## Computed mean nearest-neighbour distance and density: crystals that contain arsenic

Using VASP with PBE+D3(BJ), we computed mean nearest-neighbour distance and density for 13 crystals that contain arsenic. The values follow.

| crystal | structure | mean nearest-neighbour distance (Å) | density (g/cm³) |
|---|---|---|---|
| Mg2AsCl | R3m | 2.525 | 2.59 |
| B4AsPN2 | Imm2 | 1.706 | 2.90 |
| As2S3 | Pnma | 2.316 | 3.93 |
| Ga2B4AsN5 | P3m1 | 1.720 | 4.20 |
| Al2GaAs3 | I-4m2 | 2.455 | 4.22 |
| As8S9 | R-3m | 2.524 | 4.35 |
| Cu2AsCl | P-6m2 | 2.311 | 5.03 |
| InB2As3 | P-6m2 | 2.172 | 5.46 |
| SnAs2P2I2 | R3m | 2.717 | 5.62 |
| Sb3AsSe6 | Cm | 2.784 | 6.03 |
| Sc2Bi2As3I3 | C2/m | 2.799 | 6.37 |
| LuIn2Bi2As | P-6m2 | 2.776 | 6.89 |
| Bi2As2Te3Se3 | Cm | 2.880 | 7.17 |

The highest density belongs to Bi2As2Te3Se3 (7.17 g/cm³), the lowest to Mg2AsCl (2.59 g/cm³). Broadly, a crystal with a larger mean nearest-neighbour distance also has a higher density. This does not hold for Mg2AsCl and InB2As3. Although Mg2AsCl has the larger mean nearest-neighbour distance (2.525 Å against 2.172 Å), its density of 2.59 g/cm³ is lower than the 5.46 g/cm³ of InB2As3.